**Table of effective hole mass and minimum direct gap for crystals of space group P3m1**

This table holds the effective hole mass and minimum direct gap that I calculated for 17 crystals of space group P3m1. The calculations were done with TASK in VASP. I took the crystal structures from a previous relaxation with r2SCAN.

```
crystal      hole mass (mₑ)  minimum direct gap (eV)
AlGaSbAs               0.21                     0.44
AlGa2InSb4             0.12                     0.58
GaB2SbAs2              0.17                     0.72
Al2GaSbAs2             0.24                     0.76
AlIn5As2P4             0.23                     0.78
Si5Sn                  0.19                     1.13
AlIn5As3P3             0.21                     1.44
LiInTe2                0.44                     1.68
AlGa5As2P4             0.25                     1.76
GaB2P3                 0.26                     1.82
TiZnN2                 0.42                     1.85
MgPb2Se2S              0.25                     1.96
MgCd2Se2S              0.61                     2.06
AlIn2AsP2              0.26                     2.19
CaTiN2                 0.71                     2.65
Zn3Cd3Se2S4            0.50                     2.73
Mg3Zn3Se2S4            0.52                     3.41
```

As a rule, the minimum direct gap is larger where the effective hole mass is larger, though not in every case. This does not hold for LiInTe2 and MgPb2Se2S. Although LiInTe2 has the larger effective hole mass (0.44 mₑ against 0.25 mₑ), its minimum direct gap of 1.68 eV is smaller than that of MgPb2Se2S, 1.96 eV. I also find the tendency broken by Al2GaSbAs2 and AlIn5As3P3. The effective hole mass of Al2GaSbAs2 is larger, 0.24 mₑ compared with 0.21 mₑ, but its minimum direct gap of 0.76 eV is smaller than the 1.44 eV of AlIn5As3P3.